## Computed maximum gap near the Fermi level and maximum atomic spin moment of point defects in crystals that contain oxygen

This data set lists the maximum gap near the Fermi level and maximum atomic spin moment of 10 point defects in crystals that contain oxygen, all calculated with PBE0@PBE in GPAW. Before these calculations, all structures were relaxed with a different method, PBEsol.

<table>
<tr><th>crystal</th><th>crystal structure</th><th>defect</th><th>max. gap near the Fermi level (eV)</th><th>max. spin moment of an atom (μB)</th></tr>
<tr><td>Na3SbO3</td><td>I-43m</td><td>Li interstitial, cell of 29 atoms</td><td>3.0</td><td>0.0</td></tr>
<tr><td>SiO2</td><td>P4_12_12</td><td>B-doped, cell of 24 atoms</td><td>6.3</td><td>0.1</td></tr>
<tr><td>AlGaO3</td><td>R-3</td><td>Al interstitial, cell of 41 atoms</td><td>3.2</td><td>0.2</td></tr>
<tr><td>ZrHfO4</td><td>P2_1/m</td><td>6.25% N</td><td>3.4</td><td>0.2</td></tr>
<tr><td>LuAl3O6</td><td>R3</td><td>Al vacancy (site 2 of 3), cell of 39 atoms</td><td>5.9</td><td>0.3</td></tr>
<tr><td>RbTlO</td><td>P4/nmm</td><td>N-doped, cell of 24 atoms</td><td>2.0</td><td>0.3</td></tr>
<tr><td>ZnBe3O4</td><td>I-42m</td><td>Zn vacancy, +0.5% biaxial strain in the (001) plane, cell of 31 atoms</td><td>3.7</td><td>0.3</td></tr>
<tr><td>SnO2</td><td>P4_2/mnm</td><td>N-doped, cell of 24 atoms</td><td>3.5</td><td>0.3</td></tr>
<tr><td>NbGaO4</td><td>Pmc2_1</td><td>Ga vacancy, cell of 23 atoms</td><td>3.9</td><td>0.4</td></tr>
<tr><td>ZrO2</td><td>Pnma</td><td>Zr vacancy, cell of 23 atoms</td><td>3.1</td><td>0.5</td></tr>
</table>

The largest maximum atomic spin moment in the table belongs to the Zr vacancy in ZrO2, at 0.5 μB. The smallest belongs to the Li interstitial in Na3SbO3, at 0.0 μB. Comparing the maximum atomic spin moment with the maximum gap near the Fermi level across the table, no clear pattern appears.